### Crystals that contain iron and their computed maximum atomic spin moment and magnetocrystalline anisotropy per volume

Calculations with r2SCAN in the unnamed plane-wave code supply the maximum atomic spin moment and magnetocrystalline anisotropy per volume of 8 crystals that contain iron, and the table collects the results. While the other values are calculated, the mean atomic mass simply follows from the chemical formula of each crystal.

\begin{tabular}{lrrr}
\hline
crystal & max. spin moment of an atom (μB) & magnetic anisotropy per volume, positive for an easy axis (MJ/m³) & mean atomic mass (u) \\
\hline
Fe6SiGeB (P-6) & 2.512 & -0.04 & 49.62 \\
Fe6Si2B (P-62m) & 2.496 & -0.01 & 44.67 \\
FeCu3S4 (P-43m) & 2.940 & 0.00 & 46.84 \\
FeCo2Si (Heusler) & 3.102 & 0.00 & 50.45 \\
FeCu3Se4 (P-43m) & 3.145 & 0.00 & 70.30 \\
Fe6Ge2B (P-62m) & 2.558 & 0.13 & 54.57 \\
ZnFe2Co4Si (P4/nmm) & 2.952 & 0.15 & 55.11 \\
FeCu3Se2S2 (Cmm2) & 3.031 & 0.75 & 58.57 \\
\hline
\end{tabular}

The table suggests that the magnetocrystalline anisotropy per volume follows the mean atomic mass in the same direction, so that a higher mean atomic mass generally goes along with a higher magnetocrystalline anisotropy per volume. FeCu3Se4 and Fe6Ge2B run against this tendency. FeCu3Se4 has the higher mean atomic mass (70.30 u against 54.57 u), while its magnetocrystalline anisotropy per volume of 0.00 MJ/m³ is lower than the 0.13 MJ/m³ of Fe6Ge2B. The magnetocrystalline anisotropy per volume ranges from -0.04 MJ/m³ for Fe6SiGeB up to 0.75 MJ/m³ for FeCu3Se2S2, so these two crystals mark the lowest and the highest magnetocrystalline anisotropy per volume in the table. A calculation of this sort does not establish that a crystal can be made, and some of the crystals considered here exist only on paper.